The net spin moment per atom, Fermi velocity and degree of spin polarisation near the Fermi level shown in the table for 7 crystals that contain copper are not measured but computed, using vdW-DF-C09 as implemented in SIESTA 5.4.2. It should be kept in mind that the geometries come from a prior relaxation with PBEsol. While the other values are calculated, the mean atomic mass simply follows from the chemical formula of each crystal.

```
crystal  structure  net moment per atom (μB)  mean atomic mass (u)  mean Fermi velocity (×10⁵ m/s)  degree of spin polarisation (%)
AlCoCu2       P4mm                       0.0                    53                             3.5                             7.56
CoNiCu2       P4mm                       0.5                    61                             3.3                            52.67
CoCu          R-3m                       0.7                    61                             3.3                            64.02
CoCu     CsCl type                       0.7                    61                             3.2                            73.06
CoCu3         Cmmm                       0.4                    62                             3.9                            51.43
CoCu2Ag      P-6m2                       0.4                    73                             4.3                            52.40
CoCu2Pt       P4mm                       0.5                    95                             3.6                            42.32
```

Of all the crystals in the table, CoCu (CsCl type) has the highest degree of spin polarisation near the Fermi level, at 73.06 %, whereas AlCoCu2 has the lowest degree of spin polarisation near the Fermi level, at 7.56 %. If we order the crystals by net spin moment per atom, we see that those with a larger net spin moment per atom mostly also have a higher degree of spin polarisation near the Fermi level, though not in every case. A counterexample is provided by CoCu2Pt, whose net spin moment per atom of 0.5 μB is larger than the 0.4 μB of CoCu2Ag, while its degree of spin polarisation near the Fermi level (42.32 %) is nevertheless lower than the 52.40 % of CoCu2Ag.